# Table of density, volume per atom and formation energy: crystals that contain carbon

This table covers 16 crystals that contain carbon. Their density, volume per atom and formation energy come from PBEsol calculations run in VASP 6.6.1. The mean atomic mass is not a calculated result but follows from the formula.

```
crystal,structure,density (g/cm³),volume per atom (Å³),formation energy (eV/atom),mean atomic mass (u)
Na2Mg2TeC,Pmm2,2.701,23.99,0.0931,39.0
Sc3CoB2C2,Imm2,4.268,11.64,-0.3905,29.9
LaCN2F,Cmcm,5.093,12.91,-1.7602,39.6
HfTiAl4C5,R3m,5.282,11.27,-0.3805,35.8
SmB5C,P4mm,5.413,9.48,-0.3409,30.9
ZrTa3Si4C8,I-4m2,7.013,12.47,0.1717,52.7
In4C3,R-3m,7.025,16.72,0.9759,70.8
Zr2CN,P4/nmm,7.039,12.30,-1.4835,52.1
Ti2TaC3,P-6m2,7.094,12.20,-0.6050,52.1
Zr2TaC3,P-6m2,7.769,14.23,-0.5659,66.6
Zr3HfNb2C3N3,Pm,8.514,11.64,-1.3668,59.7
Zr3HfC2N2,Cmmm,8.615,12.15,-1.5093,63.0
In2Au2C3,R3m,9.539,16.40,1.3613,94.2
Pb3C,P-4m2,9.784,26.88,0.8780,158.4
NbW4MoC6,P-6m2,13.202,10.44,-0.2308,83.0
Ta5NbC6,Pmmm,13.487,10.98,-0.6655,89.1
```

Crystals with a higher density mostly have a higher mean atomic mass as well. Compare Zr3HfNb2C3N3 with In4C3: the density is 8.514 g/cm³ against 7.025 g/cm³, while the mean atomic mass is 59.7 u against 70.8 u, so Zr3HfNb2C3N3 has the lower mean atomic mass despite the higher density. In4C3 is less dense than Zr3HfNb2C3N3 although its atoms are heavier. The reason is volume: each atom of In4C3 occupies 16.72 Å³, against 11.64 Å³ for Zr3HfNb2C3N3. Since density is mean atomic mass over volume per atom, the extra volume outweighs the extra mass.